The values below are calculated with PBE in VASP and cover the density of states near the Fermi level, mean nearest-neighbour distance and surface energy of 8 films that contain calcium.

| crystal | crystal structure | film | DOS within 0.2 eV of the Fermi level (states/eV per atom) | mean nearest-neighbour distance (Å) | surface energy (J/m²) |
|---|---|---|---|---|---|
| Ca2AgSi(010) | Amm2 | 5.9 Å | 0.711 | 2.854 | 0.679 |
| CaC2(001) | Cmcm | 7.1 Å | 0.243 | 1.718 | 1.089 |
| CaCo2As2(101) | I4/mmm | 11.2 Å | 0.715 | 2.417 | 0.996 |
| CaAg(100) | Cmcm | 6.1 Å | 0.679 | 3.011 | 0.668 |
| CaMg(100) | Cmmm | 5.9 Å | 1.068 | 3.337 | 0.624 |
| Ca2MgPdPt(100) | Imm2 | 4.3 Å | 0.448 | 2.701 | 0.834 |
| CaNi2Si2(100) | I4/mmm | 8.0 Å | 0.587 | 2.407 | 1.355 |
| Ca2N(11-20) | R-3m | 3.6 Å | 0.398 | 2.202 | 0.596 |

The largest mean nearest-neighbour distance belongs to CaMg(100), with 3.337 Å. At the other end, the mean nearest-neighbour distance of CaC2(001) is smallest, with 1.718 Å. Crystals with a higher density of states near the Fermi level tend to have a larger mean nearest-neighbour distance as well, although the trend is not strict. Compared with CaAg(100), CaCo2As2(101) has a higher density of states near the Fermi level (0.715 states/eV per atom against 0.679 states/eV per atom) but a smaller mean nearest-neighbour distance (2.417 Å against 3.011 Å), contrary to the trend.